Below are the mean nearest-neighbour distance, density, bulk modulus and maximum zone-centre phonon frequency without LO shift of 8 crystals that contain gallium. Each value comes from a PET-OMAD-S+D3(BJ) calculation carried out in UPET.

| crystal | structure | mean nearest-neighbour distance (Å) | density (g/cm³) | bulk modulus (GPa) | max. phonon at Γ, no LO shift (cm⁻¹) |
|---|---|---|---|---|---|
| ScAl4GaN6 | Cm | 1.90 | 3.9 | 188.6 | 792.2 |
| Al2Ga3As2P3 | R3m | 2.36 | 4.1 | 79.2 | 456.4 |
| Ga2AsP | P-4m2 | 2.36 | 4.9 | 75.4 | 351.9 |
| Ga5SbAs2P2 | Cm | 2.38 | 5.2 | 71.3 | 363.2 |
| Ga3SbAsP | Imm2 | 2.43 | 5.3 | 67.8 | 337.8 |
| AlGa4Sb5 | R3m | 2.62 | 5.5 | 53.6 | 331.8 |
| Y2Al3GaN6 | P3m1 | 2.13 | 5.6 | 210.0 | 715.8 |
| GaIn4Sb2As3 | Cm | 2.58 | 5.8 | 54.2 | 246.8 |

The highest bulk modulus belongs to Y2Al3GaN6 (210.0 GPa) and the lowest to AlGa4Sb5 (53.6 GPa). The mean nearest-neighbour distance and the bulk modulus largely run against each other: a larger mean nearest-neighbour distance usually comes with a lower bulk modulus. Y2Al3GaN6 and ScAl4GaN6 provide a counterexample. The mean nearest-neighbour distance of Y2Al3GaN6 is larger (2.13 Å against 1.90 Å), but the bulk modulus of Y2Al3GaN6 is higher (210.0 GPa against 188.6 GPa). The mean bulk modulus is 69.6 GPa for the 5 crystals that contain arsenic and 150.7 GPa for those that do not.